**Maximum shift of a host atom, defect formation energy and outward shift of the neighbours across a set of point defects in crystals that contain selenium**

Each row of the table is one of 8 point defects in crystals that contain selenium. The columns hold maximum shift of a host atom, defect formation energy and outward shift of the neighbours. These were obtained from calculations with SevenNet-l3i5+D3(BJ) in SevenNet 0.13.0.

\begin{tabular}{lrrrrr}
\hline
crystal & crystal structure & defect & max. shift of a host atom (Å) & defect formation energy (eV) & mean outward shift of neighbours (Å) \\
\hline
Sn4SeS7 & Cm & Se-on-Sn antisite (site 3 of 4), cell of 24 atoms & 0.197 & 2.5 & 0.0 \\
Mg3Zn4SeS6 & Cm & Mg vacancy (site 1 of 3), cell of 27 atoms & 0.186 & 5.5 & -0.2 \\
ZnCdTeSe & R3m & Cd-on-Zn antisite, cell of 28 atoms & 0.162 & 0.2 & 0.2 \\
BiSb3Te4Se2 & R3m & Sb vacancy (site 1 of 3), cell of 29 atoms & 0.161 & 1.1 & -0.1 \\
Mo4Se5S3 & Cm & Se-on-S antisite (site 1 of 3), cell of 24 atoms & 0.024 & 0.5 & 0.0 \\
W2Mo2Se5S3 & P3m1 & S vacancy (site 3 of 3), cell of 35 atoms & 0.092 & 3.2 & 0.0 \\
Zn2TeSe & R3m & Te-on-Se antisite, cell of 28 atoms & 0.127 & 0.5 & 0.1 \\
Sb2Te2Se & Cm & Te vacancy (site 1 of 4), cell of 29 atoms & 0.335 & 1.2 & 0.0 \\
\hline
\end{tabular}

The outward shift of the neighbours and the defect formation energy mostly move in opposite directions. Where the outward shift of the neighbours is larger, the defect formation energy is usually lower. Compare the S vacancy in W2Mo2Se5S3 with the Sb vacancy in BiSb3Te4Se2. The outward shift of the neighbours is 0.0 Å for the S vacancy in W2Mo2Se5S3 and -0.1 Å for the Sb vacancy in BiSb3Te4Se2, so it is larger for the S vacancy in W2Mo2Se5S3. The defect formation energy is 3.2 eV for the S vacancy in W2Mo2Se5S3 and 1.1 eV for the Sb vacancy in BiSb3Te4Se2, which is higher for the S vacancy in W2Mo2Se5S3. The 4 crystals that contain sulfur have a mean defect formation energy of 2.9 eV. The other crystals have a mean defect formation energy of 0.8 eV. The defect formation energy is highest for the Mg vacancy in Mg3Zn4SeS6 (5.5 eV) and lowest for the Cd-on-Zn antisite in ZnCdTeSe (0.2 eV). The workflow treats the defects as neutral. The reference for exchanged atoms is the pure elements.